The values in this table are calculated maximum atomic spin moment and density of states near the Fermi level for 10 crystals that contain oxygen, obtained with vdW-DF-C09 as implemented in SIESTA 5.4.2. Before these calculations, all structures had been relaxed with PBE. Mean atomic masses come from the formulas, not from the calculations.

\begin{tabular}{lrrrr}
\hline
crystal & structure & max. spin moment of an atom (μB) & DOS within 0.2 eV of the Fermi level (states/eV per atom) & mean atomic mass (u) \\
\hline
NaLaVO4 & I4mm & 0.66 & 0.493 & 39.5 \\
LuScTi2O6 & P-3m1 & 0.46 & 0.454 & 41.2 \\
Ba2InReO6 & Fm-3m & 1.34 & 0.406 & 67.2 \\
Sr2VSbO6 & Pm & 0.65 & 0.179 & 44.4 \\
Sr2RuO4 & I4/mmm & 0.00 & 0.505 & 48.6 \\
TiFe2BiO6 & R3 & 3.66 & 0.809 & 46.5 \\
V2In2S3O3 & C2 & 1.78 & 0.419 & 47.6 \\
TiRu2BiO6 & R3 & 0.47 & 0.555 & 55.5 \\
Ti2NbPbO6 & R32 & 0.00 & 0.600 & 49.2 \\
TiTaO4 & Cmmm & 0.47 & 0.533 & 48.8 \\
\hline
\end{tabular}

Here the maximum atomic spin moment shows no consistent relation to the density of states near the Fermi level.